# Minimum optical phonon frequency, Poisson's ratio, maximum zone-centre phonon frequency without LO shift and formation energy of crystals of two elements

Calculations with PET-MAD-S 1.6 in UPET give the minimum optical phonon frequency, Poisson's ratio, maximum zone-centre phonon frequency without LO shift and formation energy of the 14 crystals of two elements shown in the table.

| crystal | min. optical phonon at Γ (cm⁻¹) | Poisson's ratio | max. phonon at Γ, no LO shift (cm⁻¹) | formation energy (eV/atom) |
|---|---|---|---|---|
| Zn2C (Pnnm) | 83.1 | 0.28 | 598.47 | 0.5342 |
| Al3Mo4 (P6/mmm) | 155.7 | 0.22 | 590.77 | -0.1293 |
| SiGe (Pmma) | 111.1 | 0.24 | 481.09 | 0.0017 |
| V5Al (Cmmm) | 145.1 | 0.33 | 391.52 | -0.1191 |
| NbAl5 (P-3m1) | 17.5 | 0.40 | 376.03 | -0.0317 |
| AlAs (wurtzite) | 77.0 | 0.26 | 367.36 | -0.6065 |
| Ta3Al5 (Pmmm) | 106.3 | 0.24 | 364.03 | -0.2839 |
| Ge5Pb3 (R3m) | 20.8 | 0.35 | 275.73 | 0.1801 |
| V3W5 (Im-3m) | 134.5 | 0.31 | 270.67 | -0.1240 |
| Hf2Rh (I4/mcm) | 67.5 | 0.40 | 221.74 | -0.6151 |
| Zr5Bi4 (P6_3/mcm) | 44.7 | 0.31 | 213.92 | -0.4154 |
| In4Cu (Ccce) | 25.7 | 0.34 | 182.01 | -0.0217 |
| CdSb2 (P2_1/m) | 47.4 | 0.29 | 149.28 | 0.0526 |
| CdAu4 (R-3m) | 30.7 | 0.44 | 142.94 | -0.0382 |

- In general, the higher the minimum optical phonon frequency, the lower the Poisson's ratio, although the trend is not strict.
- An exception: V5Al has a higher minimum optical phonon frequency than AlAs (145.1 cm⁻¹ and 77.0 cm⁻¹), but the Poisson's ratio of V5Al, 0.33, is higher than that of AlAs, 0.26.
- A further exception is V3W5. Its minimum optical phonon frequency is higher than that of Zn2C (134.5 cm⁻¹ against 83.1 cm⁻¹), yet its Poisson's ratio is higher (0.31 against 0.28).
- Of all entries, CdAu4 has the highest Poisson's ratio (0.44) and Al3Mo4 the lowest (0.22).